The following entries cover 16 crystals that contain tin. Their effective hole mass, effective electron mass, density and mean nearest-neighbour distance are calculated values, obtained with LDA+U in SIESTA.

| crystal | hole mass (mₑ) | electron mass (mₑ) | density (g/cm³) | mean nearest-neighbour distance (Å) |
|---|---|---|---|---|
| ZrTiSnPbO6 (R3m) | 0.6 | 1.1 | 7.1 | 2.0584 |
| LiTiSnSbO6 (R3) | 1.2 | 1.0 | 5.6 | 2.0215 |
| TiSi2SnO8 (Pmmm) | 1.7 | 0.9 | 5.1 | 1.8473 |
| Ti2SnPb3O9 (P4mm) | 0.6 | 0.8 | 8.6 | 2.0696 |
| Mg2TiSnO6 (R3) | 1.8 | 0.6 | 4.8 | 1.9834 |
| Li8GeSnO8 (Amm2) | 1.5 | 0.6 | 3.5 | 1.8736 |
| Li8SnPbO8 (Amm2) | 1.5 | 0.5 | 4.5 | 1.9318 |
| TiSnPb2O6 (Amm2) | 0.6 | 0.5 | 8.7 | 2.0408 |
| SrTiSnPbO6 (Pmmm) | 0.6 | 0.4 | 7.4 | 2.1263 |
| TiSnPb2O6 (P4mm) | 0.7 | 0.4 | 8.7 | 2.0549 |
| ZrTiSnPbO6 (Pmm2) | 0.5 | 0.3 | 7.1 | 2.0284 |
| TiGeSn2O8 (Cmm2) | 1.5 | 0.3 | 6.1 | 1.9469 |
| ZrTiSn2O6 (P4mm) | 0.5 | 0.3 | 6.0 | 2.0090 |
| SnSiO4 (Pmmm) | 1.6 | 0.3 | 5.8 | 1.8724 |
| HfGeSn2O8 (Cmm2) | 1.6 | 0.3 | 7.4 | 1.9706 |
| SiGeSn2O8 (Cmm2) | 1.5 | 0.2 | 6.3 | 1.8676 |

- No crystal in the table exceeds the mean nearest-neighbour distance of SrTiSnPbO6, which is 2.1263 Å, and none falls below that of TiSi2SnO8, which is 1.8473 Å.
- There is a general tendency for the mean nearest-neighbour distance to be smaller in crystals with a larger effective hole mass.
- The tendency does not hold for Mg2TiSnO6 and SiGeSn2O8. With an effective hole mass of 1.8 mₑ, Mg2TiSnO6 exceeds SiGeSn2O8 (1.5 mₑ), while its mean nearest-neighbour distance of 1.9834 Å is larger than the 1.8676 Å of SiGeSn2O8.